The volume per atom and minimum direct gap given here for 8 crystals of space group Cm come from PBE calculations in VASP 6.6.1. The mean atomic mass is taken from the formula, not from any calculation.

```
crystal	volume per atom (Å³)	minimum direct gap (eV)	mean atomic mass (u)
GaB4P5	13.25	0.62	27
Ga4TeSe2S	25.41	0.92	75
ZrTa2HgO8	13.82	1.74	65
Ge2SnTe2Se	28.22	0.39	100
Y5GaN6	16.51	1.01	50
Y2Sc3GaN6	12.44	0.84	39
LaYO3	15.45	3.67	55
Al4GaBN6	10.03	3.46	23
```

The largest volume per atom belongs to Ge2SnTe2Se (28.22 Å³), the smallest volume per atom to Al4GaBN6 (10.03 Å³). The volume per atom mostly follows the mean atomic mass, being larger in crystals whose mean atomic mass is higher. The tendency fails for ZrTa2HgO8 compared with Y5GaN6: mean atomic mass 65 u against 50 u, yet volume per atom 13.82 Å³ against 16.51 Å³, so its volume per atom is smaller despite its higher mean atomic mass. The volume per atom averages 12.99 Å³ among the 3 crystals that contain nitrogen and 19.23 Å³ among the others.